**Calculated lattice parameter a and density of states near the Fermi level of crystals of space group P4/mmm that contain ruthenium**

For 6 crystals of space group P4/mmm that contain ruthenium, lattice parameter a and density of states near the Fermi level were computed. The method was PBE, and the program was ABINIT. The table shows the results.

```
crystal  a (Å)  DOS within 0.2 eV of the Fermi level (states/eV per atom)
TaAlRu2   3.12                                                        0.2
TiNbRu2   3.09                                                        0.8
TiAlRu2   3.05                                                        0.6
RuW       2.79                                                        1.0
RuMo      2.77                                                        1.1
NiRu      2.59                                                        1.4
```

The lattice parameter a is largest for TaAlRu2 (3.12 Å) and smallest for NiRu (2.59 Å). Sorted by lattice parameter a, the crystals show a mostly falling density of states near the Fermi level. A crystal with a larger lattice parameter a usually has a lower density of states near the Fermi level. TiNbRu2 does not follow this. Its lattice parameter a is larger than that of TiAlRu2, 3.09 Å against 3.05 Å. Yet its density of states near the Fermi level is higher: 0.8 states/eV per atom against 0.6 states/eV per atom.